Minimum direct gap, volume per atom and effective electron mass of crystals that contain fluorine

Here you will find calculated values of the minimum direct gap, volume per atom and effective electron mass for 6 crystals that contain fluorine. The calculations were done with RPBE in SIESTA 5.4.2.

| crystal | minimum direct gap (eV) | volume per atom (Å³) | electron mass (mₑ) |
|---|---|---|---|
| KCdF3 (cubic perovskite) | 4.4 | 18.6 | 0.44 |
| KZnF3 (cubic perovskite) | 5.2 | 14.9 | 0.45 |
| KCaF3 (cubic perovskite) | 6.4 | 18.8 | 0.59 |
| CsLaNF (R3m) | 1.8 | 24.2 | 0.68 |
| InBiF4 (Cmmm) | 1.7 | 22.5 | 0.72 |
| AlF3 (R-3c) | 7.3 | 12.2 | 0.83 |

The minimum direct gap ranges from 1.7 eV for InBiF4 to 7.3 eV for AlF3. In most cases, a crystal whose minimum direct gap is larger has a volume per atom that is smaller, although there are exceptions. Not every pair follows the trend. KCaF3, whose minimum direct gap is larger than that of KCdF3 (6.4 eV versus 4.4 eV), has a volume per atom of 18.8 Å³, which is larger than the 18.6 Å³ found for KCdF3.